**Crystals of space group P3m1: calculated volume per atom and maximum zone-centre phonon frequency without LO shift**

The table below lists the volume per atom and maximum zone-centre phonon frequency without LO shift of 17 crystals of space group P3m1, all calculated with PET-MAD-S 1.6+D3(BJ) in UPET.

```
crystal     volume per atom (Å³)  max. phonon at Γ, no LO shift (cm⁻¹)
YGa2N3                      13.4                                761.81
SrGaSiH                     18.3                               1122.78
W2Mo2Se3S5                  18.9                                429.92
Ge4SeS7                     20.0                                417.06
ZrTiS4                      21.2                                381.52
Al3Ga5S8                    21.5                                444.80
Mo4Te3Se5                   22.4                                344.37
GaInS2                      23.7                                331.29
Ga4TeSeS2                   24.2                                335.63
GaInAs2                     25.2                                247.21
Cd2BrCl3                    25.6                                234.07
CaZnSeS                     26.2                                353.45
Ga4Te2SeS                   26.5                                308.49
GaIn3Se2S2                  26.5                                298.37
MgPbSe2                     31.8                                280.70
CdPbSe2                     33.3                                176.53
ZnHgBiI                     34.9                                195.02
```

Across the table, the maximum zone-centre phonon frequency without LO shift was generally lower for crystals whose volume per atom was larger. Against this tendency, CaZnSeS had a larger volume per atom than GaInS2 (26.2 Å³ against 23.7 Å³) but a maximum zone-centre phonon frequency without LO shift that was higher (353.45 cm⁻¹ against 331.29 cm⁻¹).

Another exception was found for Ga4Te2SeS and GaInAs2. Although the volume per atom of Ga4Te2SeS was larger (26.5 Å³, compared with 25.2 Å³ for GaInAs2), its maximum zone-centre phonon frequency without LO shift of 308.49 cm⁻¹ was higher than the 247.21 cm⁻¹ of GaInAs2. Of the crystals in the table, ZnHgBiI had the largest volume per atom, at 34.9 Å³, and YGa2N3 the smallest volume per atom, at 13.4 Å³.